### Crystals that contain selenium and their computed band gap, density and mean nearest-neighbour distance

Calculations with PBE in SIESTA supply the band gap, density and mean nearest-neighbour distance of 8 crystals that contain selenium, and the table collects the results. Calculations with PBE usually underestimate band gaps, so the values here are likely smaller than measured ones.

```
crystal        structure  band gap (eV)  density (g/cm³)  mean nearest-neighbour distance (Å)
La2Se3             P-3m1           1.76             5.60                               3.0224
Hg2TeSe           P4/mmm           0.00             9.75                               2.9514
Cd3Te2Se            C222           0.00             6.10                               2.8172
MnCdSe2             R-3m           0.00             6.21                               2.7595
BaBeSe2             P3m1           1.07             4.20                               2.4936
TaNbSe5             I4mm           0.00             3.96                               2.4492
CdSeO3              Pnma           2.96             5.54                               1.9017
Na2NiH4Se2O10        P-1           1.28             3.35                               1.5763
```

Crystals with a higher density tend to have a larger mean nearest-neighbour distance as well, although this is a tendency rather than a strict rule. Compare MnCdSe2 with La2Se3: MnCdSe2 has the higher density, 6.21 g/cm³ against 5.60 g/cm³, while its mean nearest-neighbour distance of 2.7595 Å is smaller than the 3.0224 Å of La2Se3. The two ends of the table in density are Hg2TeSe, with 9.75 g/cm³, and Na2NiH4Se2O10, with 3.35 g/cm³, the former having the highest density and the latter the lowest density.